For 14 films that contain arsenic, I calculated the band gap and electron affinity with HSE06, using the unnamed code. The values are collected below. These values refer to structures relaxed beforehand with PBEsol.

```
crystal,crystal structure,film,band gap (eV),electron affinity (eV)
RhAsTe(001),–,"12 Å, As at the surface",0.55,4.55
AlInSbAs(11-20),P3m1,6.5 Å,1.24,4.22
In5As3P2(110),–,"11 Å, P at the surface",1.31,4.08
Ga2AsN(11-20),P3m1,9.0 Å,0.97,4.03
InAs(110),–,"11 Å, As at the surface",1.29,3.95
Ga5AsP4(11-20),R3m,7.8 Å,1.80,3.91
In5Sb2As3(110),–,"11 Å, Sb at the surface",0.99,3.83
GaIn2As3(11-20),P3m1,8.4 Å,1.64,3.70
AlAs(10-10),–,"14 Å, As at the surface",2.11,3.70
AlIn2Sb2As(100),Imm2,8.8 Å,1.39,3.69
GaIn3AsN3(11-20),P3m1,3.6 Å,2.24,3.62
La5As4P(100),Immm,8.6 Å,0.46,3.10
Sr2ZnAsP(100),Cmc2_1,6.3 Å,0.76,3.07
Ca4As2O(100),I4/mmm,9.0 Å,1.13,2.10
```

- I see no clear relation between the band gap and the electron affinity in this table.
- For the 4 crystals that contain gallium, the band gap averages 1.66 eV. The remaining crystals average 1.12 eV.
- The largest band gap in the table belongs to GaIn3AsN3(11-20) (2.24 eV), and the smallest to La5As4P(100) (0.46 eV).